The maximum zone-centre phonon frequency without LO shift, lattice parameter a and density of 14 crystals with the rock-salt structure were calculated with RPBE in VASP, and the results are collected in the following table. Of the quantities in the table, the mean atomic mass alone is fixed by the formula and is not a calculated result.

| crystal | max. phonon at Γ, no LO shift (cm⁻¹) | a (Å) | density (g/cm³) | mean atomic mass (u) |
|---|---|---|---|---|
| LaP | 150 | 6.10 | 4.980 | 84.9 |
| TiN | 487 | 4.28 | 5.255 | 30.9 |
| ScSb | 198 | 5.95 | 5.259 | 83.4 |
| VC | 525 | 4.18 | 5.720 | 31.5 |
| ZrN | 464 | 4.62 | 7.090 | 52.6 |
| ScBi | 174 | 6.10 | 7.427 | 127.0 |
| InN | 236 | 4.75 | 8.007 | 64.4 |
| NbN | 359 | 4.44 | 8.120 | 53.5 |
| TaSi | 349 | 5.18 | 10.003 | 104.5 |
| TaP | 250 | 5.09 | 10.685 | 106.0 |
| HfC | 417 | 4.67 | 12.406 | 95.3 |
| TaB | 573 | 4.62 | 12.902 | 95.9 |
| HfN | 474 | 4.56 | 13.482 | 96.2 |
| TaC | 527 | 4.50 | 14.092 | 96.5 |

Replacing one element successively by those below it in its group does not shift the lattice parameter a consistently in one direction (TiN 4.28 Å, ZrN 4.62 Å, HfN 4.56 Å). Maximum zone-centre phonon frequency without LO shift and lattice parameter a are negatively correlated in this set: crystals whose maximum zone-centre phonon frequency without LO shift is higher mostly have a smaller lattice parameter a. The trend does not hold for TaB and NbN. Although the maximum zone-centre phonon frequency without LO shift of TaB, 573 cm⁻¹, is higher than that of NbN, 359 cm⁻¹, the lattice parameter a of TaB (4.62 Å) is larger than that of NbN (4.44 Å).